For 10 crystals that contain scandium, I ran HSE06 calculations in VASP 6.6.1 and collected the minimum direct gaps in the table below. Before these calculations, the structures had been relaxed with r2SCAN. The mean atomic mass is given by the composition, so it does not come out of the calculations.

| crystal | mean atomic mass (u) | minimum direct gap (eV) |
|---|---|---|
| ScNbO4 (P2/c) | 33.64 | 5.2 |
| ScAl3N4 (P3m1) | 22.74 | 4.3 |
| ScAlN2 (C2/m) | 24.99 | 2.8 |
| Sc3InN4 (C2/c) | 38.21 | 2.2 |
| YScAl2N4 (P2/m) | 30.48 | 1.8 |
| ScAuSn (half-Heusler) | 120.21 | 1.7 |
| Sc3Al3Ga2P8 (Cmm2) | 37.69 | 1.7 |
| YSc4GaN6 (P2/m) | 35.21 | 1.3 |
| Sc2GaInS6 (P-6m2) | 46.68 | 1.1 |
| Ba2ScBiO6 (P4/mmm) | 62.46 | 0.6 |

The minimum direct gap ranges from 0.6 eV for Ba2ScBiO6 up to 5.2 eV for ScNbO4. The minimum direct gap and the mean atomic mass tend to move in opposite directions in this table. An exception to this is ScNbO4 compared with ScAlN2. Its minimum direct gap is larger (5.2 eV against 2.8 eV), and still its mean atomic mass (33.64 u) is higher than that of ScAlN2 (24.99 u). The trend also fails for Sc3InN4 and YSc4GaN6. For Sc3InN4 the minimum direct gap is 2.2 eV, against 1.3 eV for YSc4GaN6, so its minimum direct gap is larger. Its mean atomic mass, however, is higher: 38.21 u compared with 35.21 u. The 3 crystals that contain gallium have a mean minimum direct gap of 1.4 eV, against 2.7 eV for the rest.